## Results for crystals of space group R-3m: maximum zone-centre phonon frequency without LO shift and elastic constant C13

The table below lists the maximum zone-centre phonon frequency without LO shift and elastic constant C13 of 8 crystals of space group R-3m, as calculated with PET-OMat-S in UPET.

| crystal | max. phonon at Γ, no LO shift (cm⁻¹) | C13 (GPa) |
|---|---|---|
| LuTlTe2 | 131 | 21.4 |
| Al4Te3 | 277 | 34.0 |
| Al2Ni3Cu3 | 314 | 84.8 |
| Li4InAuGe2 | 347 | 19.7 |
| Fe2Ni2AsP | 391 | 126.1 |
| HfTa2Nb2N5 | 526 | 262.4 |
| LaScAl2N4 | 618 | 85.9 |
| TaAgN2 | 706 | 93.7 |

The elastic constant C13 ranges from 19.7 GPa for Li4InAuGe2 to 262.4 GPa for HfTa2Nb2N5. The data indicate that maximum zone-centre phonon frequency without LO shift and elastic constant C13 tend to increase together. A higher maximum zone-centre phonon frequency without LO shift is mostly accompanied by a higher elastic constant C13. One exception is Li4InAuGe2, compared with Al4Te3. Although the maximum zone-centre phonon frequency without LO shift of Li4InAuGe2 is higher (347 cm⁻¹ against 277 cm⁻¹), its elastic constant C13 (19.7 GPa) is lower than that of Al4Te3 (34.0 GPa). Averaged over the 3 crystals that contain nitrogen, the elastic constant C13 is 147.3 GPa. For the others, the average is 57.2 GPa.